# Ionisation energy and minimum direct gap of films with (11-20) faces

For 19 films with (11-20) faces, we calculated the ionisation energy and minimum direct gap with LDA, running GPAW 26.7.0. Here is what came out. All geometries come from an earlier relaxation with PBEsol.

| crystal | crystal structure | film | ionisation energy (eV) | minimum direct gap (eV) |
|---|---|---|---|---|
| InBSb2(11-20) | P3m1 | 4.0 Å | 4.96 | 0.71 |
| Si3Ge(11-20) | R3m | 7.8 Å, H-capped | 4.77 | 1.09 |
| AlInSbAs(11-20) | P3m1 | 8.6 Å | 5.13 | 1.15 |
| AlP(11-20) | wurtzite | 9.7 Å | 5.96 | 1.83 |
| Al2TeC(11-20) | R3m | 7.3 Å | 4.90 | 0.87 |
| Zn2SeS(11-20) | R3m | 5.8 Å | 6.03 | 2.07 |
| GaP(11-20) | wurtzite | 7.7 Å | 5.68 | 1.89 |
| MgZnO2(11-20) | P3m1 | 4.9 Å | 6.09 | 2.18 |
| B4PN3(11-20) | P3m1 | 5.4 Å | 5.24 | 1.03 |
| K2PtC2(11-20) | – | 10 Å, K at the surface | 2.62 | 0.59 |
| In2SbAs(11-20) | R3m | 4.4 Å | 5.14 | 1.45 |
| Zn2TeSe(11-20) | P3m1 | 10.3 Å | 5.57 | 1.60 |
| CdGeAsP(11-20) | R3m | 8.2 Å | 5.20 | 0.57 |
| AlInP2(11-20) | R3m | 8.0 Å | 5.64 | 1.67 |
| CdZnS2(11-20) | P3m1 | 7.9 Å | 6.33 | 2.02 |
| ZnCdSe2(11-20) | P3m1 | 6.2 Å | 6.08 | 1.88 |
| Cd2HgTe2Se(11-20) | P3m1 | 4.5 Å | 5.54 | 1.61 |
| Mg2BrCl3(11-20) | P-6m2 | 6.5 Å | 6.71 | 2.61 |
| Cd2PI(11-20) | R3m | 4.3 Å | 5.81 | 2.50 |

- As a rough rule here, the higher the ionisation energy, the larger the minimum direct gap.
- The trend does not hold for CdGeAsP(11-20) compared with Si3Ge(11-20). With 5.20 eV against 4.77 eV, CdGeAsP(11-20) has the higher ionisation energy, but its minimum direct gap of 0.57 eV is smaller than that of Si3Ge(11-20), which is 1.09 eV.
- A further exception is CdZnS2(11-20) compared with Cd2PI(11-20). Although the ionisation energy of CdZnS2(11-20) is higher (6.33 eV versus 5.81 eV), its minimum direct gap is smaller (2.02 eV versus 2.50 eV).